Below are 9 crystals of three elements. For each one, the table shows the elastic constant C33 and Debye temperature that come out of our MACE-MPA-0 calculations in MACE 0.3.16.

```json
[
  {"crystal": "LaSi2Ge2 (P-3m1)", "C33 (GPa)": 87, "elastic Debye temperature (K)": 205.28},
  {"crystal": "Al2CO (P-4m2)", "C33 (GPa)": 223, "elastic Debye temperature (K)": 819.46},
  {"crystal": "MoTeO6 (P4mm)", "C33 (GPa)": 260, "elastic Debye temperature (K)": 597.81},
  {"crystal": "Cu3Ag3Sn2 (P-6m2)", "C33 (GPa)": 127, "elastic Debye temperature (K)": 203.98},
  {"crystal": "Cd3Te2S (I-4m2)", "C33 (GPa)": 50, "elastic Debye temperature (K)": 165.50},
  {"crystal": "NbAlTe2 (P-3m1)", "C33 (GPa)": 28, "elastic Debye temperature (K)": 224.61},
  {"crystal": "ZnGeCl6 (R-3)", "C33 (GPa)": 60, "elastic Debye temperature (K)": 209.75},
  {"crystal": "Hf2MoSi6 (I4/mmm)", "C33 (GPa)": 256, "elastic Debye temperature (K)": 457.98},
  {"crystal": "TiAlRh (P3m1)", "C33 (GPa)": 228, "elastic Debye temperature (K)": 295.05}
]
```

Of all these crystals, Cd3Te2S shows the lowest Debye temperature at 165.50 K, while Al2CO reaches 819.46 K, the highest Debye temperature here. The table shows a clear tendency. Crystals whose elastic constant C33 is higher mostly have a Debye temperature that is higher too. One exception shows up with Cu3Ag3Sn2 and NbAlTe2: Cu3Ag3Sn2 has the higher elastic constant C33 (127 GPa against 28 GPa), and still its Debye temperature is lower, 203.98 K against 224.61 K. The same thing happens with Hf2MoSi6 and Al2CO. Going from Al2CO to Hf2MoSi6, the elastic constant C33 rises from 223 GPa to 256 GPa, and still the Debye temperature of Hf2MoSi6, at 457.98 K, is lower than the 819.46 K of Al2CO.